In this section we look at 6 crystals of space group P3_221, whose shear modulus, minimum direct gap and transverse speed of sound were calculated with PBEsol in GPAW 26.7.0 and are given in the table below.

```json
[
  {"crystal": "AlNO4", "shear modulus (GPa)": 35.4, "minimum direct gap (eV)": 5.68, "transverse speed of sound (km/s)": 3.46},
  {"crystal": "SiS2", "shear modulus (GPa)": 16.9, "minimum direct gap (eV)": 2.39, "transverse speed of sound (km/s)": 2.64},
  {"crystal": "S", "shear modulus (GPa)": 7.4, "minimum direct gap (eV)": 2.12, "transverse speed of sound (km/s)": 1.83},
  {"crystal": "SiSe2", "shear modulus (GPa)": 11.0, "minimum direct gap (eV)": 1.59, "transverse speed of sound (km/s)": 1.62},
  {"crystal": "HgTe", "shear modulus (GPa)": 15.3, "minimum direct gap (eV)": 0.52, "transverse speed of sound (km/s)": 1.30},
  {"crystal": "Se", "shear modulus (GPa)": 20.2, "minimum direct gap (eV)": 0.40, "transverse speed of sound (km/s)": 1.93}
]
```

The table suggests that the minimum direct gap generally follows the transverse speed of sound: crystals whose transverse speed of sound is higher mostly have a minimum direct gap that is larger too. The tendency does not hold for Se and SiSe2. With a higher transverse speed of sound (1.93 km/s against 1.62 km/s), Se still has a smaller minimum direct gap (0.40 eV against 1.59 eV). In the table, AlNO4 has the largest minimum direct gap and Se the smallest, with values of 5.68 eV and 0.40 eV respectively.